Crystals of space group Pm: lattice parameter b and density

The lattice parameter b and density in this table were calculated for 8 crystals of space group Pm with PW91. The calculations were run in VASP 6.6.1.

| crystal | b (Å) | density (g/cm³) |
|---|---|---|
| Zr3CoRuWSi3 | 3.62 | 8.10 |
| HfTi3Si2Ge2 | 3.74 | 6.69 |
| TaSbO5 | 3.86 | 6.42 |
| TaNbO5 | 3.90 | 5.87 |
| YAlGa2N4 | 3.33 | 4.98 |
| AlGa3SbAs2P | 4.10 | 4.59 |
| ScAlGa2N4 | 3.27 | 4.57 |
| SiGe2 | 4.01 | 4.22 |

In this table, the density and the lattice parameter b show no clear relation to each other. Among the 3 crystals that contain gallium, the lattice parameter b averages 3.57 Å, while the others average 3.83 Å. At 4.10 Å, the lattice parameter b of AlGa3SbAs2P is the largest listed here. The smallest value, 3.27 Å, is that of ScAlGa2N4.